Point defects in crystals that contain chromium, gap between filled and empty levels and maximum atomic spin moment

Below are the gap between filled and empty levels and maximum atomic spin moment for 12 point defects in crystals that contain chromium. I computed every value with HSE06 in VASP. All geometries come from an earlier relaxation with PBEsol.

```
crystal      crystal structure                               defect  gap between filled and empty levels (eV)  max. spin moment of an atom (μB)
MnCr2O4                 spinel           Bi-doped, cell of 28 atoms                                      0.00                               4.5
CuCrO2                    C2/m  Cr-on-Cu antisite, cell of 32 atoms                                      1.74                               4.1
Cr2CoO4                 spinel  Cr-on-Co antisite, cell of 28 atoms                                      1.88                               3.6
CrGeTe3                      –    Ga-doped, sheet, cell of 30 atoms                                      0.98                               3.3
LiCrPBr                   P3m1           Te-doped, cell of 36 atoms                                      0.00                               3.3
ZnCr2O4                 spinel            F-doped, cell of 28 atoms                                      0.33                               3.2
CrCuSnS4                  Imma           Hf-doped, cell of 28 atoms                                      0.99                               3.0
CrH12IN4Cl2               C2/m   I-on-Cl antisite, cell of 40 atoms                                      3.64                               3.0
KCrAs2S7                    C2           Br-doped, cell of 33 atoms                                      0.28                               2.9
NaCrO2                    R-3m            S-doped, cell of 28 atoms                                      4.28                               2.9
MgCr2O4               I4_1/amd           Pt-doped, cell of 28 atoms                                      1.16                               2.9
NaLiCrO4                  Cmcm            V-doped, cell of 28 atoms                                      0.74                               0.3
```

The gap between filled and empty levels does not follow the maximum atomic spin moment in any obvious way here.